**The change in volume per atom and distance to the site's neighbours of point defects in crystals that contain platinum**

The table lists the change in volume per atom and distance to the site's neighbours of 14 point defects in crystals that contain platinum, calculated with PBEsol in the unnamed plane-wave code.

\begin{tabular}{lrrrr}
\hline
crystal & crystal structure & defect & change in volume (\%) & mean distance to neighbours (Å) \\
\hline
Al2Pt & antifluorite & 25\% Zn & 0.17 & 2.580 \\
YScPt2Bi2 & P-4m2 & Sn-doped, cell of 24 atoms & -0.47 & 2.740 \\
AlGa7Pt4 & P-43m & Zn-doped, cell of 48 atoms & -0.03 & 2.613 \\
Al4CuPt3 & R3 & Ag-doped, cell of 32 atoms & 1.03 & 2.662 \\
PtS & P4\_2/mmc & P-doped, −0.75\% biaxial strain in the (001) plane, cell of 32 atoms & 0.43 & 2.289 \\
Al3NiCuPt & R3m & 25\% Pb & 3.69 & 2.740 \\
HfTi2Pt4Sb4 & I-42m & Nb-doped, cell of 44 atoms & 0.35 & 2.641 \\
CoPt & P4/mmm & 12.5\% Ir & -0.36 & 2.616 \\
TiPt8 & I4/mmm & 12.5\% Au & 1.54 & 2.804 \\
PtSi & Pnma & 12.5\% Cu & -1.36 & 2.608 \\
MgPt5P & P4/mmm & S-doped, cell of 28 atoms & 0.22 & 2.438 \\
SrPt3P & P4/nmm & Pd-doped, cell of 30 atoms & 0.12 & 2.391 \\
PtSe & P4\_2/mmc & As-doped, cell of 32 atoms & -0.19 & 2.402 \\
FeNiPt2 & P4/mmm & 12.5\% Co & -0.32 & 2.648 \\
\hline
\end{tabular}

In this table, the change in volume per atom and the distance to the site's neighbours show no clear relation to each other. The largest distance to the site's neighbours belongs to TiPt8 with 12.5% Au, at 2.804 Å. The smallest distance to the site's neighbours belongs to P-doped PtS, at 2.289 Å.